The table lists the distance to the site's neighbours and maximum atomic spin moment of 6 point defects in crystals that contain cobalt. All values were calculated with WC in GPAW.

```
crystal,crystal structure,defect,mean distance to neighbours (Å),max. spin moment of an atom (μB)
Co2Ir,P-3m1,"25% Ni, −0.8% biaxial strain in the (0001) plane",2.56,1.7
NaCoF4,Cmmm,25% O,1.63,2.0
FeCo5,P-6m2,20% Al,2.50,2.3
YCo2,cubic Laves,25% Sr,3.02,1.1
FeCo,CsCl type,12.5% Sc,2.53,2.6
CoPt,P4/mmm,25% Ir,2.63,1.8
```

FeCo with 12.5% Sc has the largest maximum atomic spin moment of the table, 2.6 μB. YCo2 with 25% Sr has the smallest, 1.1 μB. The table shows a tendency. A larger maximum atomic spin moment usually comes with a smaller distance to the site's neighbours. Compare FeCo with 12.5% Sc with NaCoF4 with 25% O. FeCo with 12.5% Sc has the larger maximum atomic spin moment of the two, 2.6 μB against 2.0 μB. Its distance to the site's neighbours is still larger, 2.53 Å against 1.63 Å. This pair is an exception.